Computed maximum atomic spin moment and work function for films that contain nickel

Calculations with PBEsol, carried out in VASP, provided the maximum atomic spin moment and work function of the 11 films that contain nickel given in the table.

```
crystal             crystal structure                    film  max. spin moment of an atom (μB)  work function (eV)
NiCu2Pt(010)                     C2/m                   3.9 Å                              0.68               4.831
Fe2Ni3(10-11)                    R-3m                   6.4 Å                              2.84               4.657
MnCoNiPd(110)                    Pmm2                   6.3 Å                              3.73               4.858
FeNi2(110)                       Pmmm                   4.0 Å                              2.80               5.026
CoNi2(100)                       C2/m                   6.0 Å                              1.74               5.163
CrNiAs2(11-20)                      –  7 Å, Cr at the surface                              1.17               4.598
MnNiAs2(11-20)                      –  7 Å, Mn at the surface                              2.38               4.789
InCo3Ni3Pd2(11-20)                  –  8 Å, In at the surface                              1.84               4.306
Ni3Cu2(110)                    I4/mmm                   7.0 Å                              0.59               4.902
AlNi3(311)                 Cu3Au type                   5.3 Å                              0.44               4.579
NiPd(110)                           –  8 Å, Ni at the surface                              0.85               5.084
```

The maximum atomic spin moment does not follow the work function in any clear way for these crystals. NiCu2Pt(010) and MnCoNiPd(110) have nearly the same work function (4.831 eV and 4.858 eV), but their maximum atomic spin moments differ clearly (0.68 μB and 3.73 μB).